For 8 crystals that contain tin, the table gives the shear modulus, Poisson's ratio, transverse speed of sound and elastic constant C13 as calculated with MACE-MPA-0 in MACE.

```
crystal	structure	shear modulus (GPa)	Poisson's ratio	transverse speed of sound (km/s)	C13 (GPa)
HfGe2SnO8	I-4m2	75	0.3272	3.3	133.8
HfGe2SnO6	P4/m	71	0.3042	3.2	98.1
Mg2TiSnO6	R3	75	0.2889	4.0	83.0
Zr2AuIrSn2	R3m	48	0.3133	2.2	75.2
In2Ni2SnSb	P-4m2	31	0.3110	2.0	43.5
Li2Ga2CdSn	R3m	17	0.2904	1.9	22.5
Sn4Se3S5	R3m	22	0.2327	2.2	14.8
Na2SnBiAsS6	P3	10	0.3368	1.6	11.2
```

The mean shear modulus is 74 GPa for the 3 crystals that contain oxygen and 26 GPa for the others. As a tendency, the shear modulus is higher in those crystals whose transverse speed of sound is higher. Compare Sn4Se3S5 and In2Ni2SnSb: the first has the higher transverse speed of sound, 2.2 km/s against 2.0 km/s, but its shear modulus is lower, 22 GPa against 31 GPa.

The calculations say nothing about whether each of these crystals can be made. Some of them have so far existed only on paper.